Calculations with PBE+SOC, carried out in VASP 6.6.1, provided the volume per atom, density and minimum direct gap of the 6 crystals that contain magnesium given in the table.

| crystal | structure | volume per atom (Å³) | density (g/cm³) | minimum direct gap (eV) |
|---|---|---|---|---|
| MgCdTeS | P3m1 | 29.9 | 4.12 | 0.395 |
| MgTe | rock salt | 26.7 | 4.73 | 1.812 |
| MgTe | wurtzite | 34.5 | 3.66 | 2.100 |
| MgSe | rock salt | 20.9 | 4.11 | 2.266 |
| MgS | rock salt | 17.8 | 2.63 | 3.590 |
| MgO | rock salt | 9.6 | 3.50 | 4.482 |

In general, a larger minimum direct gap is accompanied by a smaller volume per atom. One deviation from the trend is found when MgTe (wurtzite) is compared with MgCdTeS: with a larger minimum direct gap (2.100 eV against 0.395 eV), MgTe (wurtzite) nevertheless has a volume per atom that is larger (34.5 Å³ against 29.9 Å³).